We calculate the band gap and effective electron mass of 6 crystals that contain nitrogen. We use revTPSS and run the calculations in VASP. The table below shows the results. Before these calculations we relax all structures with PBEsol. Mean atomic mass is a property of the formula. It is not an output of the calculations.

| crystal | structure | mean atomic mass (u) | band gap (eV) | electron mass (mₑ) |
|---|---|---|---|---|
| Si3Ge3N8 | C2 | 29.6 | 3.06 | 0.34 |
| Si3N4 | I-43d | 20.0 | 4.10 | 0.60 |
| Ge3N4 | I-43d | 39.1 | 1.99 | 0.20 |
| Sc2AlIn3N6 | Amm2 | 45.4 | 1.25 | 0.17 |
| InB3N4 | P-43m | 25.4 | 3.41 | 0.91 |
| Si5GeN8 | I-4 | 23.2 | 3.74 | 0.62 |

Si3N4 has the largest band gap in the table, at 4.10 eV. Sc2AlIn3N6 has the smallest, at 1.25 eV. The crystal first by band gap is last by mean atomic mass, and so on down the list without exception. The 3 crystals that contain silicon have a mean band gap of 3.63 eV. The others have a mean of 2.22 eV.